### Mean nearest-neighbour distance and maximum atomic spin moment of crystals that contain dysprosium

The workflow computed mean nearest-neighbour distance and maximum atomic spin moment for 14 crystals that contain dysprosium. It used PBE as the method and VASP as the program. The results are collected in the following table. Not all of these crystals are known to be makeable. Some exist only on paper, and calculations of this kind do not settle the question.

```
crystal             mean nearest-neighbour distance (Å)  max. spin moment of an atom (μB)
DyH3O3 (P6_3/m)                                  1.1816                               4.9
SrDyCdSbO6 (F-43m)                               2.2011                               5.0
SrCaDySbO6 (F-43m)                               2.2039                               4.8
SrDyPbSbO6 (F-43m)                               2.2149                               4.8
BaSrDyTaO6 (F-43m)                               2.2273                               4.8
LaDyRu6BC3 (P-6m2)                               2.2894                               4.6
LaDyRu6B4 (P6/mmm)                               2.3347                               4.7
DyBi2BrO4 (P4/mmm)                               2.4334                               4.8
DyBi2IO4 (P4/mmm)                                2.4590                               4.8
Dy2TeO2 (I4/mmm)                                 2.5019                               4.7
DyClO (P4/nmm)                                   2.5439                               4.8
DyAgS2 (R-3m)                                    2.7712                               4.7
KDyS2 (R-3m)                                     2.8850                               4.7
DyBi (CsCl type)                                 3.4120                               4.5
```

Crystals with a larger mean nearest-neighbour distance mostly have a smaller maximum atomic spin moment. Compare DyClO with LaDyRu6BC3. The mean nearest-neighbour distance is 2.5439 Å for DyClO and 2.2894 Å for LaDyRu6BC3, so it is larger for DyClO. The maximum atomic spin moment is 4.8 μB for DyClO and 4.6 μB for LaDyRu6BC3, which is larger for DyClO. For DyBi, the mean nearest-neighbour distance is 3.4120 Å. No other crystal in the table reaches this value. At the other end, DyH3O3 has the smallest mean nearest-neighbour distance, 1.1816 Å.